# Computed lattice parameter b, mean nearest-neighbour distance and lattice parameter c for crystals of space group Pnnm that contain arsenic

Let me start with what is in the table: 7 crystals of space group Pnnm that contain arsenic and their lattice parameter b, mean nearest-neighbour distance and lattice parameter c, each value from a UPET calculation with PET-OMat-S.

```
crystal  b (Å)  mean nearest-neighbour distance (Å)  c (Å)
PtAs2    6.088                                 2.49   3.91
NiAs2    5.840                                 2.36   3.59
CoNiAs2  6.202                                 2.42   3.58
CoAs2    5.909                                 2.35   3.08
OsAs2    6.271                                 2.47   3.03
RuAs2    6.249                                 2.47   3.02
FeAs2    5.967                                 2.37   2.88
```

If we look down the mean nearest-neighbour distance column, PtAs2 has the largest mean nearest-neighbour distance, 2.49 Å, while CoAs2 has the smallest mean nearest-neighbour distance, 2.35 Å. There's a trend here: go to a larger lattice parameter b and the mean nearest-neighbour distance tends to be larger too. Not every pair fits. With 6.271 Å, OsAs2 has a larger lattice parameter b than PtAs2 (6.088 Å), and still its mean nearest-neighbour distance of 2.47 Å is smaller than that of PtAs2, 2.49 Å.